### Calculated elastic constant C11 and density of elemental crystals

The table below lists the elastic constant C11 and density of 8 elemental crystals, all calculated with PBE in GPAW 26.7.0.

```
crystal        C11 (GPa)  density (g/cm³)
Cd (R-3m)             63             7.98
Co (bcc)             196             8.78
Ge (diamond)         105             5.03
Cd (fcc)              64             8.28
Ni (fcc)             282             8.97
Au (bcc)             130            17.96
Ca (bcc)              14             1.57
Ca (P6_3/mmc)         30             1.57
```

There is a general tendency for the density to be higher in crystals whose elastic constant C11 is higher. The tendency does not hold for every pair. Co has the higher elastic constant C11 (196 GPa against 130 GPa for Au), yet its density of 8.78 g/cm³ is lower than that of Au, at 17.96 g/cm³.